Below are 6 crystals of space group I4/mmm that contain osmium with their lattice parameter a and density, as calculated using the unnamed plane-wave code with r2SCAN.

| crystal | a (Å) | density (g/cm³) |
|---|---|---|
| Al2Os | 3.157 | 9.8 |
| YOs2Si2 | 4.168 | 10.5 |
| Al3Os2 | 3.104 | 11.2 |
| HoOs2Sn2 | 4.494 | 12.1 |
| ThOs2Si2 | 4.225 | 12.8 |
| ThOs2Ge2 | 4.305 | 13.7 |

The largest lattice parameter a in the table belongs to HoOs2Sn2 (4.494 Å), the smallest to Al3Os2 (3.104 Å). By and large, density increases along with lattice parameter a across these crystals. Against the tendency, Al2Os shows a larger lattice parameter a than Al3Os2 (3.157 Å vs. 3.104 Å), while its density is lower (9.8 g/cm³ vs. 11.2 g/cm³).